Computed distance to the site's neighbours and change in volume per atom for silver-doped crystals that contain tellurium

The table below lists the distance to the site's neighbours and change in volume per atom of 8 silver-doped crystals that contain tellurium, calculated with r2SCAN+rVV10 in the unnamed plane-wave code.

```
crystal        crystal structure                      defect  mean distance to neighbours (Å)  change in volume (%)
GeBi2Te4                    R-3m  Ag-doped, cell of 28 atoms                           3.0396                  −3.9
GeSb2Te4                     R3m  Ag-doped, cell of 28 atoms                           3.0086                  −3.1
Sb2Te3                      R-3m  Ag-doped, cell of 35 atoms                           3.0224                  −2.1
SnBiSbTe4                   C2/m  Ag-doped, cell of 42 atoms                           3.0330                  −2.0
ZnTe                    wurtzite  Ag-doped, cell of 36 atoms                           2.7218                   0.3
ZnCu2SiTe4                 I-42m  Ag-doped, cell of 32 atoms                           2.7223                   0.5
CdCu2SnTe2Se2               Fmm2  Ag-doped, cell of 32 atoms                           2.6782                   1.5
MoTe2                   P6_3/mmc  Ag-doped, cell of 24 atoms                           2.9221                   2.6
```

Among these crystals, Ag-doped GeBi2Te4 shows the largest distance to the site's neighbours (3.0396 Å), while Ag-doped CdCu2SnTe2Se2 shows the smallest (2.6782 Å). In most cases, a crystal with a larger change in volume per atom than another has the smaller distance to the site's neighbours of the two. The tendency does not hold for Ag-doped SnBiSbTe4 and Ag-doped GeSb2Te4: Ag-doped SnBiSbTe4 has the larger change in volume per atom of the two, −2.0 % against −3.1 %, but its distance to the site's neighbours, 3.0330 Å, is larger than that of Ag-doped GeSb2Te4, 3.0086 Å.